For this part of the report we calculated the mean nearest-neighbour distance, density and formation energy of 9 crystals of two elements using PET-OMAD-S in UPET, and the results are collected in the table. The mean atomic mass in the table is not a calculated result, since it follows directly from the formula.

| crystal | mean nearest-neighbour distance (Å) | density (g/cm³) | mean atomic mass (u) | formation energy (eV/atom) |
|---|---|---|---|---|
| Al5Cu (Pmmm) | 2.723 | 3.62 | 33.1 | -0.0219 |
| V2C (CdI2 type) | 2.006 | 5.97 | 38.0 | -0.5622 |
| Al2Ga (Immm) | 2.845 | 4.15 | 41.2 | 0.0190 |
| ZrSi (Pnma) | 2.588 | 5.73 | 59.7 | -1.0304 |
| AlRh (CsCl type) | 2.572 | 8.24 | 64.9 | -1.0967 |
| TiSb (zinc blende) | 2.672 | 4.80 | 84.8 | 0.3186 |
| Nb3As (Pm-3n) | 2.622 | 8.89 | 88.4 | -0.3849 |
| RhRu (C2) | 2.638 | 12.66 | 102.0 | 0.0244 |
| Ta3Mo4 (C2/m) | 2.715 | 13.56 | 132.4 | -0.1640 |

Of all the crystals in the table, Al2Ga has the largest mean nearest-neighbour distance (2.845 Å) and V2C the smallest (2.006 Å). Most of the time, the crystals whose mean nearest-neighbour distance is larger are also the ones whose formation energy is higher. This does not hold for Al5Cu and TiSb, though: the mean nearest-neighbour distance of Al5Cu is larger (2.723 Å compared with 2.672 Å), yet its formation energy is lower than that of TiSb (-0.0219 eV/atom compared with 0.3186 eV/atom). Ta3Mo4 compared with RhRu does not follow the tendency either. With 2.715 Å against 2.638 Å, Ta3Mo4 has the larger mean nearest-neighbour distance, yet Ta3Mo4 has a formation energy of -0.1640 eV/atom, which is lower than the 0.0244 eV/atom we got for RhRu.